**Crystals of space group Cm: calculated band gaps**

For this numerical experiment the band gaps of 9 crystals of space group Cm were calculated with PBE, using the unnamed code, and the results are collected in the following table. The column giving the mean atomic mass is determined by the formula of each crystal rather than by the calculations.

| crystal | band gap (eV) | mean atomic mass (u) |
|---|---|---|
| B3As | 0.00 | 26.84 |
| Al3B2N5 | 2.76 | 17.26 |
| KF | 6.27 | 29.05 |
| Al3InAs4 | 1.01 | 61.93 |
| Zn2Be5Cd2HgTe10 | 1.34 | 93.86 |
| Mg2Si3N3 | 0.00 | 21.86 |
| Sr | 0.00 | 87.62 |
| MoTe2 | 0.99 | 117.05 |
| Ga3AlN4 | 2.05 | 36.52 |

The values of mean atomic mass give no useful indication of the band gap within this set of crystals.